**Data for crystals of the CdI2 type: calculated lattice parameter a, maximum zone-centre phonon frequency without LO shift and Fermi velocity**

We calculated the lattice parameter a, maximum zone-centre phonon frequency without LO shift and Fermi velocity of 7 crystals of the CdI2 type with PBE. The calculations were run in SIESTA 5.4.2, and the results are collected in the table below.

| crystal | a (Å) | max. phonon at Γ, no LO shift (cm⁻¹) | mean Fermi velocity (×10⁵ m/s) |
|---|---|---|---|
| Al2In | 3.0542 | 248.0 | 13.002 |
| CoCu2 | 2.5146 | 245.0 | 4.030 |
| Al2Si | 2.8416 | 297.6 | 13.216 |
| Al2Ga | 2.8757 | 257.7 | 13.683 |
| Cu2Ir | 2.6581 | 253.1 | 4.172 |
| Cu2Pt | 2.6916 | 247.2 | 8.211 |
| Al2Tl | 3.1525 | 237.9 | 11.524 |

The largest lattice parameter a in the table belongs to Al2Tl (3.1525 Å). The smallest lattice parameter a belongs to CoCu2 (2.5146 Å). The Fermi velocity and the lattice parameter a tend to go together here. Where the Fermi velocity is higher, the lattice parameter a is mostly larger as well. One exception is Al2Si. Its Fermi velocity is higher than that of Al2Tl (13.216 ×10⁵ m/s against 11.524 ×10⁵ m/s), yet its lattice parameter a is smaller (2.8416 Å against 3.1525 Å). A mean lattice parameter a of 2.6214 Å is found for the 3 crystals that contain copper, against 2.9810 Å for all other crystals in the table. The values Al2Ga 2.8757 Å, Al2In 3.0542 Å, Al2Tl 3.1525 Å show the lattice parameter a increasing steadily as one element is replaced by the next heavier member of its group.